For each of 9 crystals of space group P3m1, the following table gives the Young's modulus, maximum zone-centre phonon frequency without LO shift and volume per atom as calculated with MACE-MPA-0 in MACE.

| crystal | Young's modulus (GPa) | max. phonon at Γ, no LO shift (cm⁻¹) | volume per atom (Å³) |
|---|---|---|---|
| MgSnN2 | 138.90 | 631.17 | 14.503 |
| ZrHf2VN4 | 344.98 | 584.45 | 11.106 |
| HfTaC | 198.22 | 473.75 | 14.958 |
| Co2BrN | 71.15 | 426.33 | 13.626 |
| Al3Sb2As | 68.26 | 322.72 | 27.565 |
| CrCoAsP | 141.91 | 317.94 | 13.337 |
| Co5Pd3SiGe3 | 72.21 | 302.25 | 13.129 |
| Hg6SeS5 | 39.08 | 257.95 | 27.765 |
| Hg2TeSe | 35.18 | 137.44 | 34.065 |

Among these crystals, MgSnN2 has the highest maximum zone-centre phonon frequency without LO shift, 631.17 cm⁻¹, and Hg2TeSe the lowest maximum zone-centre phonon frequency without LO shift, 137.44 cm⁻¹. In most cases, a higher maximum zone-centre phonon frequency without LO shift goes together with a higher Young's modulus. An exception is MgSnN2: its maximum zone-centre phonon frequency without LO shift (631.17 cm⁻¹) is higher than that of HfTaC (473.75 cm⁻¹), yet its Young's modulus, 138.90 GPa, is lower than that of HfTaC (198.22 GPa). Co2BrN and CrCoAsP provide a further exception: with 426.33 cm⁻¹, the maximum zone-centre phonon frequency without LO shift of Co2BrN is higher than the 317.94 cm⁻¹ of CrCoAsP, while the Young's modulus of Co2BrN, at 71.15 GPa, is lower than that of CrCoAsP (141.91 GPa). Splitting the table into the 3 crystals that contain nitrogen and the rest gives mean values of maximum zone-centre phonon frequency without LO shift of 547.32 cm⁻¹ and 302.01 cm⁻¹, respectively.